Table of maximum zone-centre phonon frequency without LO shift, elastic constant C44, elastic constant C13 and shear modulus for crystals of space group R3m

For 19 crystals of space group R3m I computed the maximum zone-centre phonon frequency without LO shift, elastic constant C44, elastic constant C13 and shear modulus with EAM. The calculations were carried out in LAMMPS, and the table summarizes the results.

```
crystal     max. phonon at Γ, no LO shift (cm⁻¹)  C44 (GPa)  C13 (GPa)  shear modulus (GPa)
Ti2Cu2Ag                                  268.82         32         63                 32.4
AlCu3Pt                                   268.05         25         65                 30.4
CoNi3Cu4                                  303.90         59         71                 69.5
Fe2Co2Ni                                  290.87         42         77                 47.5
Fe2CoNi2                                  289.28         48         78                 54.4
Cu4Ag3Pt                                  256.94         33         83                 36.5
Fe3Ni3Pt                                  289.14         45         86                 48.3
CoNi2Cu                                   312.92         64         87                 74.6
FeNi2Pd                                   283.26         47         90                 52.1
Fe2NiPt                                   278.23         42         91                 43.9
Fe2Co2Pd                                  281.21         45         91                 49.0
CoCu2Pt                                   273.30         40         93                 45.1
Co2Cu4Pt                                  281.71         42         94                 47.2
Fe2Co2Pt                                  284.91         42         97                 44.9
CoCu2Pt2                                  267.19         45        119                 49.8
CoNi2Pt                                   298.61         57        121                 60.9
Fe2Co3Pt3                                 284.95         54        128                 57.0
Ti2TaCo8W                                 423.24         67        129                 72.6
Fe4CoNiPt2                                281.11         63        141                 74.5
```

Crystals with a higher elastic constant C44 tend to have a higher shear modulus as well, although the trend is not strict. This does not hold for Fe2NiPt and CoCu2Pt. Although Fe2NiPt has the higher elastic constant C44 (42 GPa against 40 GPa), its shear modulus (43.9 GPa) is lower than that of CoCu2Pt (45.1 GPa). The series Fe2Co2Ni 47.5 GPa, Fe2Co2Pd 49.0 GPa, Fe2Co2Pt 44.9 GPa differs only in one element, taken down a group, but the shear modulus shows no steady trend along it. Of the crystals in the table, CoNi2Cu has the highest shear modulus, 74.6 GPa, and AlCu3Pt has the lowest, 30.4 GPa.